# The maximum atomic spin moment and density of crystals that contain cobalt

This table covers 14 crystals that contain cobalt. For each, the maximum atomic spin moment and density were computed with PBEsol. GPAW 26.7.0 was used.

```
crystal     structure  max. spin moment of an atom (μB)  density (g/cm³)
MgCoO2           P3m1                              2.45              4.1
Co3Ir            Pmm2                              1.75             13.4
TiCo2Ag          Pmm2                              1.07              8.6
MnBe2Co       Heusler                              2.55              6.0
CoCuAu4Sn2       I4mm                              1.26             14.0
CoP2O6       P4_2/mnm                              2.50              4.9
CoCu2SnS4        Fmm2                              1.79              4.8
Co7Ir            Fmmm                              1.69             11.4
Co2Ru            C2/m                              1.38             10.6
Sc2FeCoO6          R3                              3.87              4.8
In3CoAu2         P3m1                              1.46             11.4
In2Co2NiAu       P3m1                              0.89             11.6
AlCo3           Fm-3m                              1.69              7.7
CrAlCo2       Heusler                              1.43              7.2
```

Of all entries, the maximum atomic spin moment of Sc2FeCoO6 is largest (3.87 μB). That of In2Co2NiAu is smallest (0.89 μB). When the crystals are compared, a larger maximum atomic spin moment is usually matched by a lower density. One exception is Co3Ir compared with TiCo2Ag: Co3Ir has the larger maximum atomic spin moment of the two (1.75 μB against 1.07 μB), yet its density is higher (13.4 g/cm³ against 8.6 g/cm³). If only the 3 crystals that contain oxygen are taken, the mean maximum atomic spin moment is 2.94 μB. For the others, the mean is 1.54 μB.